For 8 point defects in crystals that contain nitrogen we calculated the distance to the site's neighbours and change in volume per atom with PET-OMat-S in UPET. The values are set out in the following table.

```
crystal,crystal structure,defect,mean distance to neighbours (Å),change in volume (%)
Ga3AsPN,Cm,16.7% S,2.464,-0.408
AlGa2PN2,Cm,"As-doped, cell of 36 atoms",2.335,0.833
Mg2AsN3,Cmc2_1,"Se-doped, cell of 48 atoms",2.326,3.074
ZrMoN2,P-6m2,"Hf-doped, cell of 36 atoms",2.268,-0.222
NbN,I4_1md,"Hf-doped, cell of 36 atoms",2.265,0.373
GaN,wurtzite,"P-doped, cell of 36 atoms",2.225,3.596
Ga3InN4,P3m1,"O-doped, cell of 32 atoms",2.129,0.025
Ga3AlN4,P3m1,"Zn-doped, +3% biaxial strain in the (0001) plane, cell of 32 atoms",2.061,0.422
```

For distance to the site's neighbours, the extremes are Ga3AsPN with 16.7% S at 2.464 Å and Zn-doped Ga3AlN4 at 2.061 Å, the former being the largest and the latter the smallest in the table. For this set of crystals, knowing the distance to the site's neighbours gives little guide to the change in volume per atom. Although the distance to the site's neighbours of As-doped AlGa2PN2 (2.335 Å) is close to that of Se-doped Mg2AsN3 (2.326 Å), their changes in volume per atom differ markedly: 0.833 % against 3.074 %.